Below are the formation energy and lattice parameter b of 8 crystals of space group Pmc2_1, each calculated with TPSS using VASP.

```
crystal   formation energy (eV/atom)  b (Å)
Pd2SiGe                        -0.48  6.269
ScInN2                         -0.80  6.168
PdPtSiGe                       -0.51  6.134
Pt2SiGe                        -0.54  6.066
GaInN2                         -0.18  5.905
InAlN2                         -0.66  5.805
TaIrSi2                        -0.33  4.672
TiIrSi2                        -0.57  4.672
```

Of all entries, GaInN2 shows the highest formation energy, -0.18 eV/atom. At the other end is ScInN2, with -0.80 eV/atom. Across this table, knowing the formation energy says little about the lattice parameter b.